## Table of maximum zone-centre phonon frequency without LO shift, lattice thermal conductivity at 300 K and mean nearest-neighbour distance for crystals of four elements

This table gives maximum zone-centre phonon frequency without LO shift, lattice thermal conductivity at 300 K and mean nearest-neighbour distance for 8 crystals of four elements. Calculations done in the unnamed plane-wave code at the r2SCAN level.

| crystal | structure | max. phonon at Γ, no LO shift (cm⁻¹) | lattice thermal conductivity at 300 K (W/(m K)) | mean nearest-neighbour distance (Å) |
|---|---|---|---|---|
| Ga4B2Sb3As3 | P3m1 | 591 | 4.40 | 2.39 |
| Ga2In2AsP3 | Pmm2 | 354 | 29.41 | 2.44 |
| Al7Sb2As4P | R3m | 438 | 35.80 | 2.47 |
| MgCd2SeS2 | Imm2 | 338 | 7.98 | 2.50 |
| Al2In2SbAs3 | Amm2 | 342 | 17.85 | 2.55 |
| GaIn5BiP5 | Pmm2 | 330 | 5.91 | 2.56 |
| AlGaBiAs | P3m1 | 350 | 8.78 | 2.56 |
| CdHgTeSe | Pmm2 | 168 | 0.92 | 2.72 |

For maximum zone-centre phonon frequency without LO shift, Ga4B2Sb3As3 is at the top with 591 cm⁻¹ and CdHgTeSe at the bottom with 168 cm⁻¹. As mean nearest-neighbour distance goes up, maximum zone-centre phonon frequency without LO shift mostly goes down. A few rows do not fit. Compare AlGaBiAs and MgCd2SeS2. AlGaBiAs has the larger mean nearest-neighbour distance, 2.56 Å against 2.50 Å. But its maximum zone-centre phonon frequency without LO shift is higher, 350 cm⁻¹ against 338 cm⁻¹. 3 crystals contain antimony. Their mean maximum zone-centre phonon frequency without LO shift is 457 cm⁻¹. The others average 308 cm⁻¹.